Table of elastic constant C33, longitudinal speed of sound and formation energy, crystals that contain molybdenum

Below, 15 crystals that contain molybdenum with their elastic constant C33, longitudinal speed of sound and formation energy, each value calculated at the PBEsol level in the unnamed plane-wave code.

| crystal | structure | C33 (GPa) | longitudinal speed of sound (km/s) | formation energy (eV/atom) |
|---|---|---|---|---|
| Pd5Mo | P-62m | 398.6 | 5.149 | -0.084 |
| PtWMo2 | P4/mmm | 391.5 | 5.509 | -0.084 |
| RuMoGe | P-6m2 | 491.1 | 6.121 | -0.192 |
| AlWMo2 | P4_2/mmc | 498.9 | 6.224 | -0.189 |
| WMo8 | I4/mmm | 502.5 | 6.346 | -0.005 |
| NbMo3 | P4/mmm | 460.4 | 6.361 | -0.085 |
| NbMo5 | P4/mmm | 468.4 | 6.430 | -0.059 |
| Al2RuMo5 | P-4m2 | 475.9 | 6.757 | -0.223 |
| NbCo6Mo | P-6m2 | 534.3 | 6.874 | -0.167 |
| VAl2Mo5 | P-4m2 | 434.1 | 6.951 | -0.255 |
| HfMo2C3 | P-3m1 | 479.2 | 7.046 | -0.308 |
| Zr3MoN4 | P-6m2 | 504.1 | 7.422 | -1.433 |
| WMo3N4 | P6_3mc | 800.2 | 7.820 | -0.558 |
| Zr2TiMoN4 | P3m1 | 636.9 | 7.945 | -1.239 |
| Ti3MoC4 | I4/mmm | 633.7 | 9.852 | -0.759 |

There is an inverse tendency between formation energy and longitudinal speed of sound. Where the formation energy is higher, the longitudinal speed of sound is mostly lower. Compare NbMo5 with RuMoGe: formation energy -0.059 eV/atom against -0.192 eV/atom, so NbMo5 has the higher formation energy. Its longitudinal speed of sound, 6.430 km/s, is still higher than the 6.121 km/s of RuMoGe. 3 of the crystals contain nitrogen. Their mean longitudinal speed of sound is 7.729 km/s, compared with 6.635 km/s for the rest.